# Crystals of three elements: density and volume per atom

This page collects the calculated density and volume per atom of 10 crystals of three elements, obtained with PET-OMat-S in UPET. The mean atomic mass is not a calculated result but follows from the formula.

| crystal | structure | mean atomic mass (u) | density (g/cm³) | volume per atom (Å³) |
|---|---|---|---|---|
| AlFe2Co3 | P-3m1 | 52.58 | 7.540 | 11.6 |
| InCo4Bi | P-6m2 | 93.26 | 10.572 | 14.6 |
| Pd4SiGe3 | R3 | 83.96 | 8.831 | 15.8 |
| InNi2Ag | P-6m2 | 85.02 | 8.482 | 16.6 |
| Cu3AuGe4 | P2/m | 84.77 | 8.270 | 17.0 |
| Ag3Pd3Sn2 | R-3m | 110.04 | 10.153 | 18.0 |
| KScGa8 | C2/m | 64.18 | 5.161 | 20.7 |
| AlInAs2 | I-42d | 72.91 | 4.601 | 26.3 |
| MgCdTe2 | P-6m2 | 97.98 | 5.807 | 28.0 |
| Y2MgSe4 | P-6m2 | 74.00 | 3.775 | 32.5 |

InCo4Bi tops the table in density with 10.572 g/cm³, while Y2MgSe4 is at the bottom with 3.775 g/cm³. A higher density tends to go with a smaller volume per atom.

Ag3Pd3Sn2 and AlFe2Co3 are an exception. With 10.153 g/cm³ against 7.540 g/cm³, Ag3Pd3Sn2 has the higher density, yet its volume per atom of 18.0 Å³ is larger than the 11.6 Å³ of AlFe2Co3. Ag3Pd3Sn2 has the larger volume per atom, yet it is denser than AlFe2Co3. Its atoms average 110.04 u, against 52.58 u for AlFe2Co3, and that difference in mass decides the density.